# Computed density, density of states near the Fermi level and bulk modulus for crystals that contain gold

This table collects calculated density, density of states near the Fermi level and bulk modulus for 9 crystals that contain gold, obtained with LDA in Quantum ESPRESSO. The mean atomic mass is given by the composition and needs no calculation.

| crystal | structure | density (g/cm³) | mean atomic mass (u) | DOS within 0.2 eV of the Fermi level (states/eV per atom) | bulk modulus (GPa) |
|---|---|---|---|---|---|
| HfAu2 | I4/mmm | 18.2 | 190.81 | 0.469 | 193.3 |
| ZrAu2 | I4/mmm | 15.1 | 161.72 | 0.528 | 181.8 |
| ZnAu | CsCl type | 14.7 | 131.18 | 0.216 | 163.2 |
| Sc3AuN | Pm-3m | 7.2 | 69.17 | 1.315 | 139.9 |
| YAu2 | I4/mmm | 13.7 | 160.95 | 0.351 | 127.9 |
| ScAu | CsCl type | 11.0 | 120.96 | 0.776 | 127.7 |
| MgAu | CsCl type | 11.0 | 110.64 | 0.264 | 103.3 |
| AuBr | rock salt | 10.7 | 138.44 | 0.474 | 79.4 |
| Li3Au | Fm-3m | 6.4 | 54.45 | 0.325 | 43.4 |

Among these crystals, the bulk modulus is highest for HfAu2 (193.3 GPa) and lowest for Li3Au (43.4 GPa). As a tendency, the bulk modulus increases with the density. An exception appears when MgAu is compared with Sc3AuN. With a density of 11.0 g/cm³ against 7.2 g/cm³, MgAu has the higher density, while its bulk modulus (103.3 GPa) is lower than that of Sc3AuN (139.9 GPa). LDA usually underestimates volumes slightly. As a result, it slightly overestimates densities.